## Table of crystals that contain hydrogen: effective electron mass, minimum direct gap and volume per atom

With PBE in the unnamed plane-wave code, the effective electron mass, minimum direct gap and volume per atom were calculated for 8 crystals that contain hydrogen. The results are listed in the table. The mean atomic mass is not a result of the calculations. It follows from the formula.

| crystal | structure | electron mass (mₑ) | minimum direct gap (eV) | mean atomic mass (u) | volume per atom (Å³) |
|---|---|---|---|---|---|
| BiHS | P4/nmm | 0.17 | 1.414 | 80.7 | 17.175 |
| SnP2H5CI3 | Amm2 | 0.36 | 1.501 | 48.2 | 27.261 |
| LiNbSbHO6 | R3 | 0.96 | 2.934 | 31.9 | 9.882 |
| RbNaH2O2 | Pm | 0.53 | 2.534 | 23.7 | 17.327 |
| K2HN | R3m | 0.30 | 0.850 | 23.3 | 21.574 |
| Ga2P3H3O9 | P6_3/m | 0.78 | 5.197 | 22.3 | 12.355 |
| LiV2HO6 | R3 | 2.32 | 2.435 | 20.6 | 8.990 |
| NaHO | Cmcm | 0.50 | 2.830 | 13.3 | 11.372 |

In most cases, a larger volume per atom goes with a smaller effective electron mass. Exceptions may occur. One exception is SnP2H5CI3 compared with BiHS: SnP2H5CI3 has the larger volume per atom of the two (27.261 Å³ against 17.175 Å³), yet its effective electron mass is larger (0.36 mₑ against 0.17 mₑ). At the top of the range in volume per atom stands SnP2H5CI3, with 27.261 Å³. At the bottom stands LiV2HO6, with 8.990 Å³. Averaged over the 5 crystals that contain oxygen, the volume per atom is 11.985 Å³. Averaged over the others, it is 22.003 Å³. It is known that PBE usually gives slightly larger volumes than measured. The densities are thus slightly too low. Calculations of this kind do not show whether all of these crystals can be made. Some of them exist only on paper.